The table below lists the minimum optical phonon frequency, elastic constant C12 and shear modulus of 14 crystals of space group F-43m, all calculated with PBEsol in GPAW.

<table>
<tr><th>crystal</th><th>min. optical phonon at Γ (cm⁻¹)</th><th>C12 (GPa)</th><th>shear modulus (GPa)</th></tr>
<tr><td>MgAl4PbO8</td><td>143.97</td><td>144</td><td>46</td></tr>
<tr><td>NbMnAlCo</td><td>221.07</td><td>140</td><td>118</td></tr>
<tr><td>TiInFeCo</td><td>230.41</td><td>136</td><td>96</td></tr>
<tr><td>Si7PbC8</td><td>129.33</td><td>130</td><td>153</td></tr>
<tr><td>HfInFeCo</td><td>172.55</td><td>125</td><td>101</td></tr>
<tr><td>TiCO4</td><td>-80.47</td><td>125</td><td>35</td></tr>
<tr><td>ZrInFeCo</td><td>199.58</td><td>120</td><td>93</td></tr>
<tr><td>SnSiO4</td><td>-122.21</td><td>103</td><td>22</td></tr>
<tr><td>HfGeO4</td><td>-29.92</td><td>94</td><td>18</td></tr>
<tr><td>Li2ZnIr</td><td>166.11</td><td>87</td><td>35</td></tr>
<tr><td>Li2GaAu</td><td>134.90</td><td>62</td><td>32</td></tr>
<tr><td>Li2CdAg</td><td>124.63</td><td>48</td><td>13</td></tr>
<tr><td>CsKPdF6</td><td>40.68</td><td>11</td><td>7</td></tr>
<tr><td>CsKMnH6</td><td>39.26</td><td>10</td><td>6</td></tr>
</table>

In most rows, minimum optical phonon frequency and shear modulus move together: a higher minimum optical phonon frequency usually comes with a higher shear modulus. ZrInFeCo and Si7PbC8 do not fit the pattern. The minimum optical phonon frequency of ZrInFeCo, 199.58 cm⁻¹, is higher than that of Si7PbC8, 129.33 cm⁻¹, but its shear modulus is lower: 93 GPa versus 153 GPa.

In the table, negative phonon frequencies stand for imaginary ones. An imaginary frequency means the structure is not stable in this form.